Crystals that contain nitrogen: density of states near the Fermi level and volume per atom

Calculations with r2SCAN in VASP 6.6.1 gave density of states near the Fermi level and volume per atom for 6 crystals that contain nitrogen, as tabulated below. Mean atomic mass is taken from the formula and is not an output of the calculations.

| crystal | DOS within 0.2 eV of the Fermi level (states/eV per atom) | volume per atom (Å³) | mean atomic mass (u) |
|---|---|---|---|
| RuWN2 (R-3m) | 0.6 | 9.988 | 78.2 |
| WMoN2 (Pmc2_1) | 0.4 | 10.175 | 77.0 |
| Zr4HfN5 (R-3m) | 0.3 | 11.955 | 61.3 |
| Nb3VN5 (Cm) | 0.3 | 10.805 | 44.4 |
| TaW3C2N2 (Cm) | 0.2 | 10.482 | 98.1 |
| Au4IN (I-4m2) | 0.1 | 19.961 | 154.8 |

In most pairs of crystals, the one with the higher density of states near the Fermi level has the smaller volume per atom. Compare Zr4HfN5 and TaW3C2N2: Zr4HfN5 has the higher density of states near the Fermi level (0.3 states/eV per atom, 0.2 states/eV per atom), yet its volume per atom of 11.955 Å³ is larger than that of TaW3C2N2, 10.482 Å³. At the top of the volume per atom range is Au4IN with 19.961 Å³. At the bottom is RuWN2 with 9.988 Å³.